Calculated Poisson's ratio, mean nearest-neighbour distance, Debye temperature and minimum optical phonon frequency of crystals of space group C222

The table lists Poisson's ratio, mean nearest-neighbour distance, Debye temperature and minimum optical phonon frequency for 14 crystals of space group C222, calculated with MACE-MPA-0 in MACE 0.3.16.

```
crystal,Poisson's ratio,mean nearest-neighbour distance (Å),elastic Debye temperature (K),min. optical phonon at Γ (cm⁻¹)
In8AgAu,0.442,2.886,89.5,29.2
GaInSb2,0.341,2.926,177.4,30.4
Hf2TiRuO8,0.353,2.007,388.8,61.8
Al8Cu3Ag,0.358,2.563,348.3,65.1
Zr2HfTaO8,0.412,2.056,288.6,65.4
Al8CoCu3,0.337,2.497,415.3,74.2
Zr2WMoSi8,0.252,2.597,545.9,77.8
Ti2WGe6,0.236,2.655,452.6,99.2
ZrHf3O8,0.379,2.075,334.8,99.9
Zr3HfO8,0.396,2.092,348.5,103.7
HfSiGe2O8,0.299,1.871,540.8,106.8
ZrTa2Si6,0.245,2.590,548.5,115.8
Ta2NbSi6,0.241,2.588,597.5,123.8
Ta2WSi6,0.239,2.561,590.5,130.1
```

The highest Debye temperature in the table belongs to Ta2NbSi6 (597.5 K), the lowest to In8AgAu (89.5 K). Debye temperature and Poisson's ratio tend to move in opposite directions here. Crystals with a higher Debye temperature mostly show a lower Poisson's ratio. The tendency does not hold for Zr3HfO8 compared with GaInSb2. With Debye temperature values of 348.5 K and 177.4 K, their Poisson's ratios are 0.396 and 0.341, so the Poisson's ratio of Zr3HfO8 is higher. ZrTa2Si6 and Ti2WGe6 also depart from the tendency. ZrTa2Si6 has the higher Debye temperature, 548.5 K compared with 452.6 K, but its Poisson's ratio of 0.245 is higher than the 0.236 of Ti2WGe6. Mean Debye temperature: 564.6 K for the 5 crystals that contain silicon, 316.0 K for the remaining ones.